For 8 crystals of space group R3m we calculated the minimum direct gaps with HSEsol in VASP 6.6.1, and the table collects those values. One thing to keep in mind: the structures were relaxed beforehand with a different method, PBE. Unlike the other values, the mean atomic mass doesn't come from a calculation. The formula fixes it.

| crystal | mean atomic mass (u) | minimum direct gap (eV) |
|---|---|---|
| MgSnN2 | 42.76 | 0.536 |
| MgSiN2 | 20.10 | 2.639 |
| ZnGeN2 | 41.51 | 0.240 |
| Zn2TeSe | 84.33 | 1.308 |
| MgGeN2 | 31.24 | 1.161 |
| BaYbPBr | 105.31 | 2.096 |
| ScGaN2 | 35.67 | 3.176 |
| Al2Ga3Sb5 | 87.19 | 0.719 |

If you try to match minimum direct gap against mean atomic mass, nothing systematic comes out here. For minimum direct gap, the two ends are ScGaN2 at 3.176 eV and ZnGeN2 at 0.240 eV.